The following table gives the maximum zone-centre phonon frequency without LO shift and formation energy of 11 crystals of three elements. The values are results of optB88-vdW calculations carried out in VASP. Mean atomic masses were obtained from the formulae rather than computed.

```
crystal                max. phonon at Γ, no LO shift (cm⁻¹)  mean atomic mass (u)  formation energy (eV/atom)
SnPbC2 (P-4m2)                                          561                  87.5                        1.07
Tl2BrCl (P4/mmm)                                         81                 131.0                       -1.13
Ba2AuAs (Heusler)                                       105                 136.6                       -1.11
Ca2AuAs (Heusler)                                       190                  88.0                       -1.11
Al4PN3 (P-43m)                                          579                  22.6                       -1.17
Mg2AuAs (Heusler)                                       211                  80.1                       -0.49
LiSnBi (half-Heusler)                                   165                 111.5                       -0.11
HfPtSi (half-Heusler)                                   251                 133.9                       -0.98
Sr2AuAs (Heusler)                                       126                 111.8                       -1.10
V2CN (P-6m2)                                            684                  32.0                       -0.84
Si2Ge3Sn (Imm2)                                         381                  65.5                        0.06
```

The highest maximum zone-centre phonon frequency without LO shift belongs to V2CN (684 cm⁻¹) and the lowest to Tl2BrCl (81 cm⁻¹). The mean atomic mass and the maximum zone-centre phonon frequency without LO shift broadly run against each other: crystals whose mean atomic mass is higher mostly have a lower maximum zone-centre phonon frequency without LO shift. HfPtSi and LiSnBi do not fit the pattern. With 133.9 u, HfPtSi has a higher mean atomic mass than LiSnBi with 111.5 u, yet the maximum zone-centre phonon frequency without LO shift of HfPtSi (251 cm⁻¹) is higher than that of LiSnBi (165 cm⁻¹).